# Elastic constant C11 and minimum optical phonon frequency of crystals of space group P3m1

We calculated the elastic constant C11 and minimum optical phonon frequency of 12 crystals of space group P3m1 with MACE-MPA-0, using MACE. The results are collected in the table. The mean atomic mass in the table was taken from the formula, not calculated.

```
crystal	C11 (GPa)	mean atomic mass (u)	min. optical phonon at Γ (cm⁻¹)
Hg2SbBr	18	151	23.6
Mg3HgTe2S2	64	74	27.3
InAgSe2	53	95	27.9
Zn5CdSe3S3	99	64	30.7
ZnCoTe2	54	95	46.7
V2Ni6Si3Ge	264	51	60.1
Sc2AlInN4	222	36	86.1
LaErO3	182	71	89.0
TiMnBiAs	114	97	105.2
Ti2CrCN2	473	31	116.5
Si4GeC5	432	25	122.5
Al2Ni2Cu	196	47	130.0
```

At the top of the range for minimum optical phonon frequency was Al2Ni2Cu with 130.0 cm⁻¹. At the bottom was Hg2SbBr with 23.6 cm⁻¹. Crystals with a higher elastic constant C11 mostly had a higher minimum optical phonon frequency as well, though not in every case. V2Ni6Si3Ge and TiMnBiAs went against the tendency. The elastic constant C11 was higher for V2Ni6Si3Ge (264 GPa) than for TiMnBiAs (114 GPa), while the minimum optical phonon frequency of V2Ni6Si3Ge (60.1 cm⁻¹) was lower than that of TiMnBiAs (105.2 cm⁻¹). Calculations of this kind do not show whether all of these crystals can be made, and some of them exist only on paper.